### Computed shear modulus, elastic constant C44 and bulk modulus of crystals that contain bismuth

Listed here are 6 crystals that contain bismuth, each with its shear modulus, elastic constant C44 and bulk modulus as calculated in SIESTA 5.4.2 at the vdW-DF-C09 level.

| crystal | structure | shear modulus (GPa) | C44 (GPa) | bulk modulus (GPa) |
|---|---|---|---|---|
| BiSb | R3m | 20.1 | 18.36 | 39.50 |
| Li3Bi | Fm-3m | 24.7 | 45.98 | 30.66 |
| NiAuBi2 | P-3m1 | 27.0 | 38.27 | 93.57 |
| ZnNiBi2 | P-3m1 | 33.8 | 39.92 | 79.65 |
| NiRuBi2 | P-3m1 | 42.8 | 66.22 | 114.09 |
| ScAlBi2O6 | R3 | 56.2 | 58.03 | 150.92 |

NiRuBi2 shows the highest elastic constant C44 in this set, 66.22 GPa, and BiSb the lowest, 18.36 GPa. Crystals with a higher shear modulus mostly have a higher elastic constant C44 as well, although the trend is not strict. The tendency does not hold for NiAuBi2 and Li3Bi. Although the shear modulus of NiAuBi2 is higher (27.0 GPa against 24.7 GPa), its elastic constant C44 is lower than that of Li3Bi (38.27 GPa against 45.98 GPa).